Electron affinity, minimum direct gap, surface energy and ionisation energy across films with (11-20) faces

This table gives electron affinity, minimum direct gap, surface energy and ionisation energy for 14 films with (11-20) faces. Calculations done in ABINIT 10.8.3 at the PBE level.

| crystal | crystal structure | film | electron affinity (eV) | minimum direct gap (eV) | surface energy (J/m²) | ionisation energy (eV) |
|---|---|---|---|---|---|---|
| KCaCO3F(11-20) | P-6m2 | 12.9 Å | 1.774 | 3.96 | 0.4 | 5.7 |
| Al2CO(11-20) | P-6m2 | 6.9 Å | 2.960 | 2.46 | 1.2 | 5.2 |
| Zn3Se2S(11-20) | P3m1 | 4.0 Å | 3.391 | 2.53 | 0.2 | 5.9 |
| AlGaB2N4(11-20) | P3m1 | 4.3 Å | 3.409 | 1.56 | 1.1 | 5.0 |
| Al2O3(11-20) | R-3 | 4.8 Å | 3.492 | 3.48 | 1.4 | 6.9 |
| MgAlGaO4(11-20) | R3m | 6.3 Å | 3.660 | 2.47 | 0.7 | 6.1 |
| Ga2SbP(11-20) | P3m1 | 4.1 Å | 3.771 | 1.59 | 0.3 | 5.3 |
| ScTaPd2Sn2(11-20) | R3m | 4.5 Å | 3.918 | 0.32 | 1.4 | 4.1 |
| AlB2P3(11-20) | P3m1 | 3.4 Å | 4.140 | 1.53 | 0.6 | 5.7 |
| In2AsP(11-20) | P3m1 | 6.4 Å | 4.164 | 1.30 | 0.5 | 5.3 |
| Al5As2P3(11-20) | R3m | 7.9 Å | 4.287 | 1.51 | 0.8 | 5.6 |
| Al4GaP5(11-20) | R3m | 7.8 Å | 4.304 | 1.59 | 0.9 | 5.7 |
| SiSnC2(11-20) | R3m | 5.0 Å | 4.605 | 0.18 | 1.7 | 4.8 |
| ScAl2P3(11-20) | P-6m2 | 3.6 Å | 4.646 | 0.58 | 0.6 | 5.1 |

Largest value of electron affinity is for ScAl2P3(11-20) (4.646 eV). Smallest is for KCaCO3F(11-20) (1.774 eV). Most crystals here follow one pattern. The larger the electron affinity, the smaller the minimum direct gap. A few break it. Compare Al4GaP5(11-20) and ScTaPd2Sn2(11-20). Al4GaP5(11-20) has the larger electron affinity, 4.304 eV against 3.918 eV. But its minimum direct gap is larger, 1.59 eV against 0.32 eV. Another exception: Al2O3(11-20) against Al2CO(11-20). The electron affinity of Al2O3(11-20) is larger, 3.492 eV against 2.960 eV. Its minimum direct gap is still larger, 3.48 eV against 2.46 eV. The 4 crystals that contain oxygen average 2.971 eV in electron affinity. The others average 4.064 eV.